**Crystals that contain cadmium: calculated densities of states near the Fermi level**

The densities of states near the Fermi level shown in the table for 8 crystals that contain cadmium are not measured but computed, using LAK as implemented in VASP. It should be kept in mind that the geometries come from a prior relaxation with PBE. While the other values are calculated, the mean atomic mass simply follows from the chemical formula of each crystal.

\begin{tabular}{lrrr}
\hline
crystal & structure & mean atomic mass (u) & DOS within 0.2 eV of the Fermi level (states/eV per atom) \\
\hline
CdGeBiN & P3m1 & 102.01 & 0.107 \\
Zn2CdAsP & P4mm & 69.81 & 0.179 \\
Sr2GaCdBi4 & I-4m2 & 149.16 & 0.251 \\
Sr2InCdBi4 & I-4m2 & 154.80 & 0.270 \\
CdRh2Ge3 & Fmm2 & 89.35 & 0.399 \\
CdAs & NiAs type & 93.67 & 0.601 \\
CdNi3C & Pm-3m & 60.10 & 0.821 \\
Lu6CdAu & Pm-3 & 169.90 & 0.944 \\
\hline
\end{tabular}

In this table, the density of states near the Fermi level and the mean atomic mass show no clear relation to each other. The two ends of the table in density of states near the Fermi level are Lu6CdAu, with 0.944 states/eV per atom, and CdGeBiN, with 0.107 states/eV per atom, the former having the highest density of states near the Fermi level and the latter the lowest density of states near the Fermi level.